Calculated minimum optical phonon frequency and volume per atom of crystals of four elements

This table gives calculated minimum optical phonon frequency and volume per atom for 12 crystals of four elements. The method is MACE-MPA-0, and the calculations were done in MACE.

| crystal | structure | min. optical phonon at Γ (cm⁻¹) | volume per atom (Å³) |
|---|---|---|---|
| GdY3Ni4Sb4 | P-43m | 83.7 | 21.712 |
| ZrTi2Pb3O9 | P4mm | 16.4 | 14.737 |
| MnFe7Ni5Pt | P4mm | 42.2 | 11.794 |
| LaTaGe2O8 | I-4m2 | 83.6 | 12.989 |
| Ge2Bi2Te4Se | Cm | -61.5 | 32.989 |
| RbLiNb2O6 | R32 | -241.2 | 12.930 |
| Li2ScInS4 | P222_1 | 67.2 | 23.503 |
| SnPbTeS | R3m | 47.2 | 30.579 |
| CoPt3SiGe3 | Pm | 54.0 | 15.492 |
| Al2GaInSe6 | Cm | 37.2 | 26.574 |
| ZrSn2Pb3O9 | P-3m1 | -130.6 | 14.347 |
| NaNb2BiO6 | P4mm | 33.9 | 13.537 |

At one end of the minimum optical phonon frequency column stands GdY3Ni4Sb4 with 83.7 cm⁻¹. At the other end stands RbLiNb2O6 with -241.2 cm⁻¹. The minimum optical phonon frequency and the volume per atom show no clear relation in this table. The mean minimum optical phonon frequency is -47.6 cm⁻¹ for the 5 crystals that contain oxygen and 38.6 cm⁻¹ for all others.

Read a negative frequency in the table as an imaginary one. Its presence means this form of the structure is not stable.